Substitution energy, change in volume per atom and distance to the site's neighbours for a set of cadmium-doped crystals that contain indium

The table below lists the substitution energy, change in volume per atom and distance to the site's neighbours of 11 cadmium-doped crystals that contain indium, calculated with MACE-MPA-0 in MACE.

```
crystal,crystal structure,defect,substitution energy (eV),change in volume (%),mean distance to neighbours (Å)
InBr,Cmcm,"Cd-doped, cell of 24 atoms",0.7,-1.130,3.2638
BaIn9Ir2,P6/mmm,"Cd-doped, cell of 24 atoms",0.1,-0.218,3.1945
GaInSb2,R3m,"Cd-doped, cell of 32 atoms",0.2,-0.133,2.8078
Th3In5,Cmcm,"Cd-doped, cell of 32 atoms",0.4,-0.088,3.2744
Al3In2AsP4,Imm2,"Cd-doped, cell of 30 atoms",0.4,0.114,2.6032
Mg2InAgTe4,I-42m,"Cd-doped, cell of 40 atoms",0.1,0.409,2.8702
ScGa2InO6,R3,"Cd-doped, cell of 40 atoms",2.0,0.466,2.3146
Zn3GaInO6,R3m,"Cd-doped, cell of 44 atoms",2.1,0.556,2.3138
GaInCu2O4,P-3m1,"Cd-doped, cell of 32 atoms",1.6,0.632,2.2726
Sc3In2N5,C2/m,"Cd-doped, cell of 30 atoms",0.8,0.634,2.3941
InGaZnO4,R3m,"Cd-doped, cell of 28 atoms",3.1,3.325,2.1896
```

In most cases, the crystal with the larger change in volume per atom has the smaller distance to the site's neighbours. An example that does not fit is Cd-doped Th3In5, whose change in volume per atom (-0.088 %) is larger than that of Cd-doped BaIn9Ir2 (-0.218 %), although its distance to the site's neighbours (3.2744 Å) is larger than that of Cd-doped BaIn9Ir2 (3.1945 Å).

A further exception is Cd-doped Sc3In2N5 compared with Cd-doped Zn3GaInO6. The change in volume per atom of Cd-doped Sc3In2N5 is larger (0.634 % versus 0.556 %), while its distance to the site's neighbours is larger (2.3941 Å versus 2.3138 Å). For the 4 entries that contain oxygen, the distance to the site's neighbours averages 2.2727 Å. The remaining entries average 2.9154 Å. All defects here are neutral. Their energies refer to atoms exchanged with the pure elements.